For 9 crystals that contain calcium we have calculated the mean nearest-neighbour distance and density with PBE, using the unnamed code, and the results are collected in the following table. The mean atomic mass listed in the table follows from the formula of each crystal and does not depend on the calculations.

```
crystal    structure  mean atomic mass (u)  mean nearest-neighbour distance (Å)  density (g/cm³)
Ca2Ti2SO5       Amm2                  28.8                                2.008            3.330
Ca4P2O        I4/mmm                  34.0                                2.534            2.584
Ca2ScTaO6       I4/m                  40.2                                2.095            5.292
CaSb2O6        P-31m                  42.2                                2.066            5.036
CaMn5S6         C2/m                  42.3                                2.571            3.873
Ca3SiSe         P3m1                  45.5                                2.968            2.599
CaMg2As2       P-3m1                  47.7                                2.747            3.345
Ca3TiBi2C      P-6m2                  85.4                                2.756            5.414
Ca2HgSn       I4/mmm                  99.9                                3.332            5.821
```

Of the crystals in the table, Ca2HgSn has the largest mean nearest-neighbour distance, 3.332 Å, and Ca2Ti2SO5 the smallest, 2.008 Å. We can see a general tendency here: where the mean nearest-neighbour distance is larger, the mean atomic mass is mostly higher as well. Ca4P2O is one case that doesn't fit. Its mean nearest-neighbour distance of 2.534 Å is larger than the 2.066 Å of CaSb2O6. Its mean atomic mass of 34.0 u is lower than the 42.2 u of CaSb2O6.